Crystals that contain copper and their density and mean nearest-neighbour distance

Below are 9 crystals that contain copper with their density and mean nearest-neighbour distance. The values come from calculations with PBE+D3(BJ), run in CP2K 2026.2. Mean atomic mass is fixed by the formula. It is not an output of the calculations.

| crystal | structure | mean atomic mass (u) | density (g/cm³) | mean nearest-neighbour distance (Å) |
|---|---|---|---|---|
| CuCl2 | CdI2 type | 44.8 | 3.736 | 2.43 |
| Sr2CuBr2O2 | I4/mmm | 61.5 | 5.246 | 2.49 |
| GaCuSe2 | I-42d | 72.8 | 5.480 | 2.42 |
| CdCu2SnO4 | C2/m | 52.8 | 6.064 | 1.94 |
| CuAu | P4/mmm | 130.3 | 15.062 | 2.69 |
| LiCuSb | P6_3mc | 64.1 | 6.120 | 2.64 |
| CuCl | wurtzite | 49.5 | 4.298 | 2.29 |
| Ca2Cu | Pnma | 47.9 | 2.677 | 2.85 |
| LaCuSeO | P4/nmm | 74.4 | 6.915 | 2.45 |

The largest value of the density is 15.062 g/cm³, for CuAu. The smallest is 2.677 g/cm³, for Ca2Cu. The mean atomic mass and the density tend to rise together. A higher mean atomic mass mostly goes with a higher density. Sr2CuBr2O2 is an exception. Its mean atomic mass is higher than that of CdCu2SnO4 (61.5 u against 52.8 u). But its density is lower: 5.246 g/cm³ against 6.064 g/cm³. Density is mean atomic mass divided by volume per atom. Sr2CuBr2O2 has heavier atoms than CdCu2SnO4. But its volume per atom is 19.5 Å³, against 14.5 Å³. So Sr2CuBr2O2 is the less dense one.